We calculated the minimum direct gaps of 17 crystals of space group P-6m2 with r2SCAN, using GPAW 26.7.0, and collected the results in this table. The mean atomic mass column comes straight from the chemical formula, not from the calculations.

```
crystal    mean atomic mass (u)  minimum direct gap (eV)
NaLiB2C2                  12.60                      1.5
Al2CO                     20.49                      2.5
NaZnCO3F                  23.91                      2.9
KZnCO3F                   26.21                      2.1
MgZnO2                    30.42                      2.6
Sc2AlInO6                 32.77                      3.3
RbZnCO3F                  32.84                      1.7
RbCdHCO3                  36.98                      1.6
LiInO2                    38.44                      1.6
LuSc2AlO6                 38.79                      4.2
CsCdHCO3                  43.76                      1.2
Zn2SeS                    60.45                      1.5
BaSrO2                    64.24                      3.3
Cs3HBr2                   93.26                      3.5
Cs3Br2Cl                  99.00                      5.0
Cs6CuAgO2                100.09                      1.7
Cs6S2ICl                 102.39                      2.2
```

Among these, Cs3Br2Cl has the largest minimum direct gap (5.0 eV) and CsCdHCO3 has the smallest minimum direct gap (1.2 eV). For this set, the minimum direct gap and the mean atomic mass look largely unrelated. The series NaZnCO3F 2.9 eV, KZnCO3F 2.1 eV, RbZnCO3F 1.7 eV swaps one element for the next one down its group, and each time the minimum direct gap goes down. On average, the minimum direct gap is 3.3 eV for the 3 crystals that contain aluminium and 2.3 eV for the rest.